### Properties of crystals that contain copper: Poisson's ratio, elastic constant C12, Debye temperature and elastic constant C13

For 13 crystals that contain copper, the Poisson's ratio, elastic constant C12, Debye temperature and elastic constant C13 were calculated with PET-OMat-S+D3(BJ), using UPET, and are collected in the table.

```
crystal     structure  Poisson's ratio  C12 (GPa)  elastic Debye temperature (K)  C13 (GPa)
K2CuCl4        P4/mmm            0.252        4.6                         209.53          9
K3Cr2CuO8       P-3m1            0.305       44.0                         349.02         19
Ga5CuS8         P-42m            0.232       45.2                         352.52         33
Cu3SbS3           R3c            0.335       36.2                         232.72         42
MgCu2GeTe4      I-42m            0.344       45.2                         198.86         44
Al2CuAgTe4      I-42m            0.357       48.9                         194.12         45
Cu2HgGeTe4      I-42m            0.347       46.5                         179.47         45
AlGaCu2Te4        I-4            0.317       47.1                         226.34         47
ScCd2CuS4       I-42m            0.409       62.3                         209.48         63
Al3CuP2Se2      P-4m2            0.300       37.2                         384.95         63
ScInCu2O4        R-3m            0.367       71.1                         377.11        101
GaInCu2O4        R-3m            0.376       82.1                         352.87        103
AlInCu2O4        R-3m            0.365       82.8                         399.93        103
```

Where the elastic constant C12 is higher, the elastic constant C13 is usually higher too. Not all crystals follow this pattern. For Al2CuAgTe4, the elastic constant C12 is 48.9 GPa and thus higher than the 37.2 GPa of Al3CuP2Se2, while the elastic constant C13 of Al2CuAgTe4 (45 GPa) is lower than that of Al3CuP2Se2 (63 GPa). Against the tendency as well, an elastic constant C13 of 19 GPa is computed for K3Cr2CuO8, which is lower than the 42 GPa of Cu3SbS3, although the elastic constant C12 of K3Cr2CuO8 (44.0 GPa) is higher than that of Cu3SbS3 (36.2 GPa).

Some of these crystals exist only on paper, and whether all of them can be made is not shown by calculations of this kind.